### Debye temperature, Poisson's ratio, mean nearest-neighbour distance and shear modulus for a set of crystals of 5 elements

This table holds calculated Debye temperature, Poisson's ratio, mean nearest-neighbour distance and shear modulus for 15 crystals of 5 elements. The method is SevenNet-0, the program SevenNet 0.13.0.

```json
[
  {"crystal": "ScFeBiSbO6", "structure": "R3", "elastic Debye temperature (K)": 303, "Poisson's ratio": 0.25, "mean nearest-neighbour distance (Å)": 2.050, "shear modulus (GPa)": 30.7},
  {"crystal": "KEuHfNbO6", "structure": "P4_2/mmc", "elastic Debye temperature (K)": 512, "Poisson's ratio": 0.27, "mean nearest-neighbour distance (Å)": 2.200, "shear modulus (GPa)": 92.4},
  {"crystal": "Mg4SiGeSn2N8", "structure": "P1", "elastic Debye temperature (K)": 561, "Poisson's ratio": 0.28, "mean nearest-neighbour distance (Å)": 1.923, "shear modulus (GPa)": 69.3},
  {"crystal": "BaSrHfNbO6", "structure": "Pmmm", "elastic Debye temperature (K)": 441, "Poisson's ratio": 0.30, "mean nearest-neighbour distance (Å)": 2.238, "shear modulus (GPa)": 71.2},
  {"crystal": "CaLi2MgP2O8", "structure": "P-3", "elastic Debye temperature (K)": 546, "Poisson's ratio": 0.30, "mean nearest-neighbour distance (Å)": 1.718, "shear modulus (GPa)": 38.9},
  {"crystal": "ScAlGaInO6", "structure": "Cm", "elastic Debye temperature (K)": 506, "Poisson's ratio": 0.32, "mean nearest-neighbour distance (Å)": 1.916, "shear modulus (GPa)": 58.7},
  {"crystal": "ScAlGa4In2O12", "structure": "P1", "elastic Debye temperature (K)": 479, "Poisson's ratio": 0.32, "mean nearest-neighbour distance (Å)": 1.906, "shear modulus (GPa)": 57.9},
  {"crystal": "MgAlGa3CdO8", "structure": "R3m", "elastic Debye temperature (K)": 495, "Poisson's ratio": 0.34, "mean nearest-neighbour distance (Å)": 1.990, "shear modulus (GPa)": 58.3},
  {"crystal": "Al3GaIn2P3N3", "structure": "Cm", "elastic Debye temperature (K)": 343, "Poisson's ratio": 0.34, "mean nearest-neighbour distance (Å)": 2.084, "shear modulus (GPa)": 29.2},
  {"crystal": "Mg2In2CdSiO8", "structure": "Cm", "elastic Debye temperature (K)": 412, "Poisson's ratio": 0.35, "mean nearest-neighbour distance (Å)": 1.950, "shear modulus (GPa)": 42.3},
  {"crystal": "ZrTiTaNiSi4", "structure": "Pm", "elastic Debye temperature (K)": 348, "Poisson's ratio": 0.35, "mean nearest-neighbour distance (Å)": 2.414, "shear modulus (GPa)": 43.9},
  {"crystal": "Cd3Pb3Te3SeS2", "structure": "Cm", "elastic Debye temperature (K)": 155, "Poisson's ratio": 0.35, "mean nearest-neighbour distance (Å)": 2.921, "shear modulus (GPa)": 14.5},
  {"crystal": "Hf2TiSnC2O2", "structure": "Pm", "elastic Debye temperature (K)": 280, "Poisson's ratio": 0.35, "mean nearest-neighbour distance (Å)": 2.122, "shear modulus (GPa)": 34.4},
  {"crystal": "ZnCd3HgTe4Se", "structure": "C222", "elastic Debye temperature (K)": 140, "Poisson's ratio": 0.37, "mean nearest-neighbour distance (Å)": 2.739, "shear modulus (GPa)": 10.7},
  {"crystal": "CdAg2GeSe2S2", "structure": "Fmm2", "elastic Debye temperature (K)": 164, "Poisson's ratio": 0.40, "mean nearest-neighbour distance (Å)": 2.426, "shear modulus (GPa)": 10.3}
]
```

Shear modulus and Debye temperature tend to rise together, with a higher shear modulus mostly paired with a higher Debye temperature. Against this tendency, BaSrHfNbO6 has a higher shear modulus than CaLi2MgP2O8 (71.2 GPa against 38.9 GPa) and yet a lower Debye temperature (441 K against 546 K).